A table of transverse speed of sound, longitudinal speed of sound, elastic constant C44 and mean nearest-neighbour distance for elemental crystals

For this part of the report we calculated the transverse speed of sound, longitudinal speed of sound, elastic constant C44 and mean nearest-neighbour distance of 7 elemental crystals using RPBE in the unnamed code, and the results are collected in the table.

```
crystal  structure  transverse speed of sound (km/s)  longitudinal speed of sound (km/s)  C44 (GPa)  mean nearest-neighbour distance (Å)
Au             fcc                             0.944                                2.84       22.0                                 2.97
Pd             fcc                             1.858                                4.22       57.0                                 2.81
Ru             fcc                             3.908                                6.69      239.8                                 2.71
Cu             fcc                             2.353                                4.70       73.0                                 2.60
Co             fcc                             3.269                                5.97      130.3                                 2.51
Ni             fcc                             3.227                                5.88      122.3                                 2.51
Si         diamond                             5.269                                8.66       73.5                                 2.38
```

When we compare the elastic constant C44 with the longitudinal speed of sound, we see that a higher elastic constant C44 usually comes with a higher longitudinal speed of sound. This does not hold for Co and Si, though: the elastic constant C44 of Co is higher (130.3 GPa compared with 73.5 GPa), yet its longitudinal speed of sound is lower than that of Si (5.97 km/s compared with 8.66 km/s). The highest elastic constant C44 we found belongs to Ru, at 239.8 GPa. The lowest belongs to Au, at 22.0 GPa.